# Crystals that contain lead and their Debye temperature and elastic constant C33

For 10 crystals that contain lead, Debye temperature and elastic constant C33 were calculated with Quantum ESPRESSO at the PBE level, and the results are collected below.

```
crystal	structure	elastic Debye temperature (K)	C33 (GPa)
Si9Pb	I-4	462.80	133
Sr2ZrPbO6	P4/mmm	451.78	256
ZrTiPb2O6	P4/mmm	451.11	282
Ba2ZrPbO6	P4/mmm	430.95	242
ZrHfPb2O6	P4/mmm	411.52	306
Ba2TiPbO6	P4mm	409.33	127
SrTi2PbO6	P4mm	373.77	45
PbTiO3	P4mm	316.53	45
Ge2PbS3	P-3m1	315.95	101
TiSnPb2O6	P4mm	270.23	53
```

With some exceptions, the crystals whose elastic constant C33 is higher also show a higher Debye temperature. For ZrHfPb2O6 and Si9Pb, things go the other way: ZrHfPb2O6 leads in elastic constant C33 with 306 GPa against 133 GPa, but its Debye temperature is lower, at 411.52 K compared with 462.80 K.